For 6 crystals of space group R3m we have calculated the minimum direct gap, lattice parameter c and volume per atom with HSE12s, and the runs were done in VASP. The results are tabulated below.

```
crystal  minimum direct gap (eV)   c (Å)  volume per atom (Å³)
SnPbO3                     4.649   7.110                 13.61
KNO3                       5.639   9.261                 15.79
HfPbO3                     4.277   7.210                 14.05
PbZrO3                     4.327   7.294                 14.50
PbTiO3                     3.635   6.892                 12.24
CsNO3                      5.779  10.700                 21.40
```

Sorted by volume per atom, the crystals fall in exactly the same order as when sorted by lattice parameter c, with no exceptions. Volume per atom runs from 12.24 Å³ for PbTiO3 up to 21.40 Å³ for CsNO3.